The following values of band gap, mean nearest-neighbour distance and density were obtained by calculation for 13 crystals of space group R3 that contain nitrogen. All calculations used PBEsol as implemented in Quantum ESPRESSO.

```
crystal     band gap (eV)  mean nearest-neighbour distance (Å)  density (g/cm³)
Cd2Ge2I3N3           0.00                                 2.28              5.6
Ga3SbN2              0.00                                 2.04              5.7
CrAlMo4N6            0.00                                 2.06              8.1
Ta5NbN6              0.00                                 1.97             11.7
TaWMoN3              0.00                                 2.18             13.7
V3Al3N8              0.26                                 1.78              3.6
Ge3Sn3N8             0.69                                 1.90              6.2
Ga5InN6              1.38                                 1.96              6.3
Ti3Si3N8             1.64                                 1.78              3.7
Zr3Ge3N8             2.22                                 1.90              5.7
AlGa5N6              2.26                                 1.92              5.7
Hf3Si3N8             2.75                                 1.80              7.5
Al5BN6               4.31                                 1.76              3.3
```

With a mean nearest-neighbour distance of 1.78 Å, Ti3Si3N8 is close to Al5BN6 (1.76 Å). The band gap of the two is nonetheless quite different, 1.64 eV for Ti3Si3N8 and 4.31 eV for Al5BN6. The data indicate that a smaller band gap is usually found alongside a larger mean nearest-neighbour distance. An exception is found in AlGa5N6 and V3Al3N8: the mean nearest-neighbour distance of AlGa5N6 is larger (1.92 Å against 1.78 Å), but its band gap of 2.26 eV is larger than the 0.26 eV of V3Al3N8.